Calculated values only: formation energy, mean nearest-neighbour distance and bulk modulus of 6 crystals that contain manganese, obtained with VASP at the r2SCAN level.

| crystal | structure | formation energy (eV/atom) | mean nearest-neighbour distance (Å) | bulk modulus (GPa) |
|---|---|---|---|---|
| MnAu | CsCl type | -0.3149 | 2.78 | 127.9 |
| TiMnIrGe | F-43m | -0.5223 | 2.59 | 239.5 |
| ZrMnIrGe | F-43m | -0.3769 | 2.68 | 212.6 |
| MnSi | CsCl type | -0.1158 | 2.40 | 257.4 |
| MnAl2 | P4/mmm | -0.1596 | 2.52 | 90.1 |
| MnGa2 | P4/mmm | -0.1621 | 2.53 | 92.3 |

The mean nearest-neighbour distance mostly runs against the formation energy here, with some exceptions. Not every pair fits. MnAu has -0.3149 eV/atom for the formation energy and TiMnIrGe has -0.5223 eV/atom, but the mean nearest-neighbour distance of MnAu (2.78 Å) is larger than that of TiMnIrGe (2.59 Å). Between TiMnIrGe (-0.5223 eV/atom) and MnSi (-0.1158 eV/atom) lies the whole spread of formation energy in this table.